Longitudinal speed of sound and transverse speed of sound for crystals of space group Pmm2

This data set lists the longitudinal speed of sound and transverse speed of sound of 11 crystals of space group Pmm2. All values were calculated with PET-OMat-S in UPET 0.3.1.

| crystal | longitudinal speed of sound (km/s) | transverse speed of sound (km/s) |
|---|---|---|
| Ti2NbAl3Co2 | 6.2 | 3.22 |
| Nb3AlRhMo3 | 6.0 | 3.20 |
| NbCo2Ni | 5.7 | 3.06 |
| Co3Ni3Cu2 | 5.6 | 2.94 |
| MnFe2Ni6Pd3 | 5.4 | 2.90 |
| Fe2CoPt | 4.4 | 2.40 |
| Nb2NiPt | 5.0 | 2.39 |
| AlGaSbN | 4.4 | 2.22 |
| Cu2AgRh | 4.4 | 2.10 |
| In4BiSbP2 | 3.5 | 1.89 |
| La2Pt2SiGe | 3.7 | 1.56 |

There is a broad tendency for a higher longitudinal speed of sound to go with a higher transverse speed of sound. Nb2NiPt and Fe2CoPt go against this tendency. The longitudinal speed of sound of Nb2NiPt is higher (5.0 km/s compared with 4.4 km/s), but its transverse speed of sound, at 2.39 km/s, is lower than the 2.40 km/s of Fe2CoPt. Splitting the table, the 4 crystals that contain niobium average 5.7 km/s in longitudinal speed of sound, and the remainder 4.5 km/s.